# Calculated ionisation energy, band gap and electron affinity of films that contain scandium

The table lists ionisation energy, band gap and electron affinity for 8 films that contain scandium, calculated with PBE in SIESTA 5.4.2. The geometries come from an earlier LDA relaxation.

<table>
<tr><th>crystal</th><th>crystal structure</th><th>film</th><th>ionisation energy (eV)</th><th>band gap (eV)</th><th>electron affinity (eV)</th></tr>
<tr><td>ScInCdO4(11-20)</td><td>R3m</td><td>8.5 Å</td><td>5.175</td><td>1.70</td><td>3.479</td></tr>
<tr><td>ScInN2(110)</td><td>P4/mmm</td><td>9.0 Å</td><td>3.627</td><td>0.26</td><td>3.366</td></tr>
<tr><td>Sc2AlIn3N6(010)</td><td>C2/m</td><td>9.5 Å</td><td>3.781</td><td>0.69</td><td>3.094</td></tr>
<tr><td>Sc2InN3(11-20)</td><td>P3m1</td><td>5.2 Å</td><td>3.671</td><td>1.05</td><td>2.620</td></tr>
<tr><td>ScAlO3(11-20)</td><td>R3c</td><td>7.5 Å</td><td>6.429</td><td>3.82</td><td>2.612</td></tr>
<tr><td>ScZnAlO4(11-20)</td><td>R3m</td><td>4.8 Å</td><td>5.504</td><td>3.12</td><td>2.386</td></tr>
<tr><td>ScAlN2(11-20)</td><td>P-6m2</td><td>5.2 Å</td><td>3.371</td><td>1.13</td><td>2.245</td></tr>
<tr><td>Cs2NaScF6(110)</td><td>Fm-3m</td><td>9.1 Å</td><td>7.412</td><td>6.29</td><td>1.125</td></tr>
</table>

Crystals whose ionisation energy is higher tend to have a larger band gap as well. This does not hold for Sc2AlIn3N6(010) and ScAlN2(11-20). Although Sc2AlIn3N6(010) has the higher ionisation energy (3.781 eV against 3.371 eV), its band gap of 0.69 eV is smaller than the 1.13 eV of ScAlN2(11-20). With 6.29 eV, Cs2NaScF6(110) tops the table in band gap. At the bottom is ScInN2(110), with 0.26 eV. The 4 crystals that contain nitrogen have a mean band gap of 0.78 eV, the others one of 3.73 eV.